Computed volume per atom and effective hole mass of crystals that contain titanium

Using SIESTA with WC, I obtained volume per atom and effective hole mass for 10 crystals that contain titanium. These are listed in the table.

```
crystal     structure  volume per atom (Å³)  hole mass (mₑ)
Mg2TiSiO6          Cm                   9.9           3.374
TiO2           rutile                  10.4           2.620
Zr2HfTiO8         I-4                  10.9           1.549
SrTi2PbO6        P4mm                  12.1           1.488
Ba3Ti2PbO9       Cmmm                  13.7           1.330
KLaTi2O6        Fm-3m                  11.7           1.184
Sr3HfTi2O9      P-3m1                  12.4           1.153
BaTi2SnO6        Amm2                  12.8           0.826
HfTiPb2O6         R3m                  13.1           0.521
HfTiPb2O6        Amm2                  13.4           0.482
```

Sorting by volume per atom shows a tendency: the crystals with a larger volume per atom mostly have a smaller effective hole mass. An exception is Ba3Ti2PbO9: its volume per atom (13.7 Å³) is larger than that of BaTi2SnO6 (12.8 Å³), yet its effective hole mass (1.330 mₑ) is larger than that of BaTi2SnO6 (0.826 mₑ). Of all the crystals, Ba3Ti2PbO9 has the largest volume per atom, at 13.7 Å³, and Mg2TiSiO6 has the smallest, at 9.9 Å³.